The mean nearest-neighbour distance and minimum direct gap of crystals that contain aluminium

Calculated with AM05 in SIESTA, the mean nearest-neighbour distance and minimum direct gap of 12 crystals that contain aluminium are set out below.

| crystal | structure | mean nearest-neighbour distance (Å) | minimum direct gap (eV) |
|---|---|---|---|
| LaAlO3 | I4/mcm | 2.0284 | 3.6 |
| AlGaIn2As4 | P-42m | 2.5307 | 0.2 |
| Al3GaP4 | Cm | 2.3762 | 1.9 |
| AlAs | Pa-3 | 2.4375 | 0.3 |
| Al4As3P | Pmm2 | 2.4253 | 1.4 |
| YAlO3 | R-3 | 1.9764 | 4.8 |
| LiAl5S8 | F-43m | 2.3268 | 2.1 |
| Al2Ga3Sb5 | I-4m2 | 2.6695 | 0.5 |
| AlCd2AuTe4 | I-42m | 2.7002 | 0.5 |
| AlGa5As6 | P3m1 | 2.4657 | 0.6 |
| NbAlO4 | Pnc2 | 1.8912 | 3.2 |
| AlSb | P4_2/mnm | 2.6704 | 1.1 |

The values of mean nearest-neighbour distance span the interval between NbAlO4, with 1.8912 Å, and AlCd2AuTe4, with 2.7002 Å. On the whole, a larger mean nearest-neighbour distance goes with a smaller minimum direct gap. AlSb is an exception: its mean nearest-neighbour distance is larger than that of AlAs (2.6704 Å against 2.4375 Å), yet its minimum direct gap is larger (1.1 eV against 0.3 eV).